Point defects in crystals that contain oxygen and their calculated gap between filled and empty levels and defect formation energy

The table below lists the gap between filled and empty levels and defect formation energy of 10 point defects in crystals that contain oxygen, all calculated with PBE in VASP 6.6.1.

```
crystal,crystal structure,defect,gap between filled and empty levels (eV),defect formation energy (eV)
Mn3O4,I4_1/amd,"Mn vacancy (site 1 of 2), cell of 27 atoms",0.000,-2.0
Al2GaInO6,Cm,"H interstitial, cell of 31 atoms",0.000,1.4
BaSnO3,cubic perovskite,"O interstitial, cell of 41 atoms",0.857,1.8
TiGeO4,P-42_1m,"O vacancy (next to 2 Ge and 1 Ti), cell of 23 atoms",0.741,3.9
BPO4,I-4,"B interstitial, cell of 31 atoms",0.701,4.2
ScGa3O6,Cm,"O vacancy (next to 2 Ga and 1 Sc), cell of 29 atoms",1.664,4.7
LaAlO3,I4/mcm,"O vacancy (site 2 of 2), cell of 39 atoms",1.184,6.2
Ga3InO6,R3,"In vacancy, cell of 39 atoms",0.000,7.7
Mg2SiGeO6,R3,"Mg vacancy (site 2 of 2), cell of 39 atoms",0.000,8.3
MnSiO4,Cmmm,"Si vacancy, cell of 35 atoms",0.000,11.6
```

We see no clear connection between the defect formation energy and the gap between filled and empty levels among these crystals. The highest defect formation energy in the table belongs to the Si vacancy in MnSiO4, at 11.6 eV, while the Mn vacancy in Mn3O4 has the lowest, at -2.0 eV.